### Elastic constant C13, minimum direct gap, minimum optical phonon frequency and elastic constant C44 across crystals of three elements

The numbers below are calculated, not measured. They give elastic constant C13, minimum direct gap, minimum optical phonon frequency and elastic constant C44 for 11 crystals of three elements, from PBE runs in GPAW.

\begin{tabular}{lrrrrr}
\hline
crystal & structure & C13 (GPa) & minimum direct gap (eV) & min. optical phonon at Γ (cm⁻¹) & C44 (GPa) \\
\hline
YHF2 & P4/mmm & 7 & 4.2 & 85.6 & 8 \\
K3SI & R3 & 9 & 1.8 & 27.4 & 8 \\
La2Se2S & P-6m2 & 13 & 1.6 & -52.6 & 6 \\
Li3SI & R3 & 18 & 3.6 & 34.2 & 16 \\
BaLiBi & P-62m & 19 & 0.5 & 43.5 & 23 \\
AlAsO3 & R3m & 23 & 4.5 & 248.2 & 25 \\
Zn3Te2Se & P6\_3mc & 25 & 0.6 & 26.4 & 19 \\
CdPbSe2 & R-3m & 40 & 0.7 & 47.7 & 24 \\
SiSnC2 & R3m & 58 & 2.1 & 168.7 & 99 \\
MgTiO3 & R3c & 85 & 3.6 & 234.3 & 64 \\
HfGeO4 & I-4m2 & 132 & 3.0 & 135.4 & 47 \\
\hline
\end{tabular}

If you sort by elastic constant C13, the elastic constant C44 mostly rises along with it. A higher elastic constant C13 tends to mean a higher elastic constant C44. HfGeO4 and SiSnC2 go against this. HfGeO4 has the higher elastic constant C13 of the two (132 GPa against 58 GPa), but its elastic constant C44 is lower: 47 GPa against 99 GPa. I split the table. The 3 crystals that contain oxygen average 80 GPa in elastic constant C13. The remaining ones average 24 GPa. YHF2 has the lowest elastic constant C13 here, 7 GPa. At the other end is HfGeO4, with 132 GPa. About the phonon table: negative frequencies there are really imaginary frequencies. They show that this form of the structure is not stable.